Crystals that contain zinc: minimum direct gaps

The minimum direct gaps of 11 crystals that contain zinc follow. They were calculated with ABINIT 10.8.3, using G0W0@LDA. The crystal structures were relaxed beforehand with a different method, PBE. Mean atomic mass comes from the chemical formula alone, not from the calculations.

```
crystal	structure	minimum direct gap (eV)	mean atomic mass (u)
LiZnF3	cubic perovskite	3.076	25.9
MgZnF4	Cmmm	9.039	27.6
MgZnO2	P-4m2	3.942	30.4
MgZnO2	P3m1	3.663	30.4
ZnO	rock salt	3.336	40.7
ZnO	zinc blende	1.985	40.7
ZnS	zinc blende	3.192	48.7
Zn2SeS	P-4m2	2.258	60.4
ZnSe	zinc blende	1.813	72.2
ZnCdSeS	P3m1	1.832	72.2
ZnTe	zinc blende	1.740	96.5
```

Of all entries, MgZnF4 has the largest minimum direct gap: 9.039 eV. At the other end is ZnTe, with 1.740 eV. There is a negative tendency. Where the mean atomic mass is higher, the minimum direct gap is mostly smaller. Compare MgZnO2 (P-4m2) and LiZnF3. The mean atomic mass of MgZnO2 (P-4m2) is higher: 30.4 u against 25.9 u. But its minimum direct gap is larger: 3.942 eV against 3.076 eV.